# Calculated volume per atom and density of elemental crystals

The table lists the volume per atom and density of 17 elemental crystals, calculated with r2SCAN in the unnamed code.

| crystal | volume per atom (Å³) | density (g/cm³) |
|---|---|---|
| Mo (hcp) | 15.92 | 10.01 |
| Te (Pm-3m) | 32.42 | 6.54 |
| Rb (I4/mmm) | 94.90 | 1.50 |
| In (fcc) | 26.32 | 7.24 |
| Ti (R-3m) | 17.38 | 4.57 |
| O (C2/m) | 10.37 | 2.56 |
| O (P2/c) | 12.12 | 2.19 |
| Ba (fcc) | 67.56 | 3.38 |
| Pb (Pm-3m) | 33.18 | 10.37 |
| V (Pm-3n) | 13.51 | 6.26 |
| Te (P6_3/mmc) | 36.60 | 5.79 |
| Si (Cmme) | 25.78 | 1.81 |
| Te (R-3m) | 32.39 | 6.54 |
| Ga (Pm-3n) | 18.43 | 6.28 |
| Ag (hcp) | 17.34 | 10.33 |
| C (hcp) | 7.12 | 2.80 |
| Hf (Cmce) | 22.51 | 13.17 |

Rb has the largest volume per atom in the table (94.90 Å³), and C has the smallest volume per atom (7.12 Å³). Volume per atom and density show no systematic correlation here. Density equals the mean atomic mass divided by the volume per atom. With mass in u and volume in Å³, the quotient is multiplied by 1.6605 to give g/cm³. For Ti and Ag, volume per atom agrees closely (17.38 Å³ against 17.34 Å³), but density does not (4.57 g/cm³ against 10.33 g/cm³).